Mean nearest-neighbour distance, bulk modulus and density for crystals of space group I4mm that contain tin

Below are 7 crystals of space group I4mm that contain tin with their mean nearest-neighbour distance, bulk modulus and density. Each value was computed in the unnamed plane-wave code at the PBEsol level.

```
crystal,mean nearest-neighbour distance (Å),bulk modulus (GPa),density (g/cm³)
La4SnPb3O4,2.632,62.7,8.078
InSnBi,3.285,48.7,8.880
SrMg2InSn,2.996,40.9,4.500
NiCuSn,2.590,137.8,9.395
BaCuSn3,2.819,55.5,7.120
La4Sn3PbO4,2.611,64.8,7.154
Cu2AuPdSn2,2.649,122.7,10.879
```

A larger mean nearest-neighbour distance usually goes with a lower bulk modulus in this table. Not all pairs follow the trend. InSnBi has a larger mean nearest-neighbour distance than SrMg2InSn (3.285 Å vs. 2.996 Å). Its bulk modulus is higher, though: 48.7 GPa vs. 40.9 GPa. La4SnPb3O4 and Cu2AuPdSn2 nearly match in mean nearest-neighbour distance (2.632 Å, 2.649 Å). In bulk modulus they are well apart (62.7 GPa, 122.7 GPa). The mean nearest-neighbour distance is largest for InSnBi and smallest for NiCuSn. The two values are 3.285 Å and 2.590 Å.